# Table of density, band gap and formation energy for crystals that contain hydrogen

In this round I calculated density, band gap and formation energy for 13 crystals that contain hydrogen using SIESTA with PBEsol, and I list the values here.

\begin{tabular}{lrrr}
\hline
crystal & density (g/cm³) & band gap (eV) & formation energy (eV/atom) \\
\hline
Rb4NiPtH4 (P4/mmm) & 4.69 & 0.0 & -0.14 \\
MgWH2O5 (P-1) & 4.51 & 4.5 & -2.03 \\
LiHS (Pmc2\_1) & 1.43 & 3.2 & -0.83 \\
RbHSO4 (P2\_1/c) & 3.08 & 5.7 & -1.62 \\
SrIn2H2 (P-3m1) & 5.60 & 0.0 & -0.39 \\
BaAlSiH (P3m1) & 3.93 & 0.6 & -0.55 \\
HfH2 (I4/mmm) & 11.75 & 0.0 & -0.67 \\
Tl4NiPtH4 (P4/mmm) & 11.26 & 0.0 & 0.17 \\
MgMoH2O5 (P-1) & 3.18 & 3.8 & -1.96 \\
Na3LiH4 (Pm-3m) & 1.32 & 3.4 & -0.30 \\
TiH2 (I4/mmm) & 3.96 & 0.0 & -0.67 \\
TiZnH6 (R-3m) & 3.96 & 0.0 & 0.11 \\
LiSrH3 (cubic perovskite) & 3.02 & 1.6 & -0.66 \\
\hline
\end{tabular}

Tl4NiPtH4 comes out with the highest formation energy in the table, 0.17 eV/atom, while the lowest formation energy, −2.03 eV/atom, belongs to MgWH2O5. As far as I can see, the formation energy tends to run against the band gap: where the band gap is larger, the formation energy is usually lower. The trend does not hold for Na3LiH4 and HfH2. Although the band gap of Na3LiH4 is larger (3.4 eV compared with 0.0 eV), its formation energy of −0.30 eV/atom is higher than the −0.67 eV/atom of HfH2. The mean formation energy differs between the two groups, at −1.87 eV/atom for the 3 crystals that contain oxygen and −0.39 eV/atom for all others.